## Calculated longitudinal speed of sound and volume per atom of crystals that contain cadmium

The following table gives the longitudinal speed of sound and volume per atom of 10 crystals that contain cadmium, as calculated in Quantum ESPRESSO 7.5 with PBEsol.

| crystal | longitudinal speed of sound (km/s) | volume per atom (Å³) |
|---|---|---|
| HgCdSe2 (Pmn2_1) | 3.22 | 28.6 |
| Cd4TeS3 (P3m1) | 3.80 | 27.0 |
| Cd4Se3S (P-43m) | 3.72 | 27.3 |
| Ca3CdHg2 (P-3m1) | 3.25 | 26.0 |
| YCd (CsCl type) | 3.96 | 25.0 |
| CdHgS2 (Cm) | 3.63 | 25.1 |
| AlCdCuHgSe4 (I-4) | 3.82 | 24.6 |
| Cd3PbTe4 (P-43m) | 2.71 | 37.3 |
| Cd6Te3Se2S (P3m1) | 3.39 | 30.6 |
| Zn2Cd2SeS3 (P3m1) | 4.43 | 22.7 |

Of the crystals in the table, Zn2Cd2SeS3 has the highest longitudinal speed of sound, at 4.43 km/s, and Cd3PbTe4 has the lowest, at 2.71 km/s. The longitudinal speed of sound and the volume per atom mostly move in opposite directions. A crystal with a higher longitudinal speed of sound usually has a smaller volume per atom. Compare Cd4TeS3 and CdHgS2: the longitudinal speed of sound is higher for Cd4TeS3 (3.80 km/s as opposed to 3.63 km/s), yet the volume per atom of Cd4TeS3 is larger, at 27.0 Å³ against 25.1 Å³. A further exception appears for Cd4Se3S and Ca3CdHg2. Although the longitudinal speed of sound of Cd4Se3S (3.72 km/s) is higher than that of Ca3CdHg2 (3.25 km/s), the volume per atom of Cd4Se3S, 27.3 Å³, is larger than the 26.0 Å³ found for Ca3CdHg2.